A table of density of states near the Fermi level and work function for sheets that contain titanium

This table summarizes density of states near the Fermi level and work function of 11 sheets that contain titanium, as computed at the PBE+D3(BJ) level with VASP.

| crystal | form | DOS within 0.2 eV of the Fermi level (states/eV per atom) | work function (eV) |
|---|---|---|---|
| ZrTiPTe2 | single layer | 0.48 | 4.942 |
| TiSnSe3S | 3 layers | 0.24 | 5.733 |
| TiWSe2S2 | single layer | 0.45 | 5.725 |
| TiTe2 | 3 layers | 0.48 | 4.840 |
| TiMoSe4 | 3 layers | 0.56 | 5.560 |
| TiSeS | 4 layers | 0.24 | 5.898 |
| Ti5AlI2 | 2 layers | 1.01 | 3.808 |
| Ti2Se3S | single layer | 0.22 | 5.408 |
| TiSe2 | single layer | 0.30 | 5.284 |
| TiSnSe4 | 4 layers | 0.27 | 5.702 |
| TiS2 | 4 layers | 0.16 | 5.821 |

Densities of states near the Fermi level range from 0.16 states/eV per atom for TiS2 to 1.01 states/eV per atom for Ti5AlI2. In general, work function falls as density of states near the Fermi level rises in this set. An exception is TiWSe2S2, whose density of states near the Fermi level of 0.45 states/eV per atom exceeds that of Ti2Se3S (0.22 states/eV per atom), yet whose work function (5.725 eV) is larger than that of Ti2Se3S (5.408 eV).